## Crystals of three elements: density and mean nearest-neighbour distance

For 7 crystals of three elements, the table gives the density and mean nearest-neighbour distance as calculated with PET-OMat-S. The calculations were run in UPET 0.3.1.

```
crystal,structure,density (g/cm³),mean nearest-neighbour distance (Å)
GaIn5N6,P-4m2,6.58,2.14
TiNiSb,half-Heusler,7.21,2.57
HfTaSi4,Pmma,8.31,2.56
Co6NiPd,Pmm2,9.40,2.47
AlCuMo2,P4/mmm,8.03,2.63
Ta2WC3,P-3m1,14.67,2.22
Zr2Hf3C5,C2/m,10.14,2.33
```

The lowest density belongs to GaIn5N6, at 6.58 g/cm³. The highest belongs to Ta2WC3, at 14.67 g/cm³. I don't see a clear connection between the mean nearest-neighbour distance and the density in these results.